Band gap and Debye temperature for a set of crystals that contain rubidium

For each of 13 crystals that contain rubidium, the table lists the band gap and Debye temperature. These are computed values, obtained with PBEsol as implemented in VASP.

| crystal | band gap (eV) | elastic Debye temperature (K) |
|---|---|---|
| CsRb2I3 (P-3m1) | 3.5 | 123.81 |
| CsRbBr2 (P4/mmm) | 4.1 | 123.41 |
| RbAg3Cl4 (Pm-3m) | 1.0 | 171.21 |
| RbNa3Br4 (Pm-3m) | 3.7 | 184.96 |
| RbNaBr2 (P4/mmm) | 3.7 | 163.11 |
| Rb2MgF4 (I4/mmm) | 6.4 | 313.59 |
| CsRbPt3S4 (Fmm2) | 1.5 | 133.40 |
| Cs3RbBr4 (Im-3m) | 4.2 | 144.79 |
| RbCdF3 (cubic perovskite) | 3.0 | 289.93 |
| Cs2RbI3 (P-3m1) | 3.6 | 120.71 |
| RbBiTe2 (R-3m) | 1.0 | 155.73 |
| RbAsO3 (cubic perovskite) | 0.0 | 634.78 |
| Rb3KH4 (Pm-3m) | 2.4 | 220.19 |

We see no clear connection between the band gap and the Debye temperature of these crystals. The mean Debye temperature is 129.22 K for the 5 crystals that contain caesium and 266.69 K for all others. No crystal in the table exceeds the Debye temperature of RbAsO3, which is 634.78 K, and none falls below that of Cs2RbI3, which is 120.71 K.